Computed static permittivity, mean nearest-neighbour distance and refractive index for a set of crystals that contain silicon

Listed: static permittivity, mean nearest-neighbour distance and refractive index of 7 crystals that contain silicon. All values were calculated with r2SCAN in the unnamed code.

| crystal | structure | static relative permittivity | mean nearest-neighbour distance (Å) | long-wavelength refractive index |
|---|---|---|---|---|
| CaMgSi2P4 | I-4 | 14 | 2.354 | 2.9 |
| SiC | P3m1 | 10 | 1.885 | 2.6 |
| Sc2SiSnO7 | Cm | 11 | 1.816 | 1.9 |
| SiO2 | Pbca | 10 | 1.754 | 1.8 |
| Mg2SiGeO6 | R3 | 10 | 1.847 | 1.8 |
| Si3SnO8 | C2 | 5 | 1.643 | 1.6 |
| HfSiO4 | F-43m | 4 | 1.671 | 1.5 |

The refractive index and the mean nearest-neighbour distance tend to increase together. Against the tendency, the mean nearest-neighbour distance of Sc2SiSnO7 is smaller than that of Mg2SiGeO6 (1.816 Å against 1.847 Å), although Sc2SiSnO7 has the higher refractive index (1.9 against 1.8). Of all entries, the mean nearest-neighbour distance is largest for CaMgSi2P4, at 2.354 Å, and smallest for Si3SnO8, at 1.643 Å.